### Sheets that contain sulfur: band gap, ionisation energy and electron affinity

This table holds 6 sheets that contain sulfur. The band gap, ionisation energy and electron affinity shown for each were calculated with PW91 in GPAW 26.7.0. Before these calculations, I relaxed the crystal structures with a different method, PBE+D3(BJ).

| crystal | form | band gap (eV) | ionisation energy (eV) | electron affinity (eV) |
|---|---|---|---|---|
| Hf2SnS6 | 2 layers | 0.934 | 6.59 | 5.656 |
| ZrSnS4 | single layer | 0.171 | 6.53 | 6.360 |
| TiSeS | single layer | 0.488 | 6.22 | 5.728 |
| WMo2S6 | single layer | 1.800 | 5.94 | 4.140 |
| Hf3TiSe7S | 2 layers | 0.272 | 5.59 | 5.314 |
| ZrHf3Se7S | 2 layers | 0.311 | 5.54 | 5.227 |

The electron affinity ranges from 4.140 eV for WMo2S6 up to 6.360 eV for ZrSnS4. As a rule, where the electron affinity is larger, the ionisation energy is higher too. Among the exceptions I count ZrSnS4 and Hf2SnS6. Here the crystal with the larger electron affinity, ZrSnS4 (6.360 eV against 5.656 eV), has the lower ionisation energy (6.53 eV against 6.59 eV).